Here are 8 crystals that contain caesium. Their minimum direct gaps were calculated with HSE06@PBE in GPAW 26.7.0. Geometries come from an earlier relaxation with PBE. The mean atomic mass is not a computed result, it follows from the formula.

```
crystal	structure	minimum direct gap (eV)	mean atomic mass (u)
CsSrBr3	P1	5.487	92
Cs4PbCl6	R-3c	5.288	87
CsRbMg2Br6	P-6m2	5.061	75
Cs2TaNbO6	Pmm2	4.219	64
CsLuS2	R-3m	3.852	93
CsTlI2	P-3m1	3.724	148
CsKTeCl6	F-43m	3.670	57
Cs2Se	P6_3/mmc	2.744	115
```

CsSrBr3 tops the table in minimum direct gap with 5.487 eV, while Cs2Se sits at the bottom with 2.744 eV. Sorting by the mean atomic mass does not sort the minimum direct gap in any clear way. CsSrBr3 and CsLuS2 have nearly the same mean atomic mass (92 u, 93 u) but clearly different minimum direct gap: 5.487 eV vs 3.852 eV.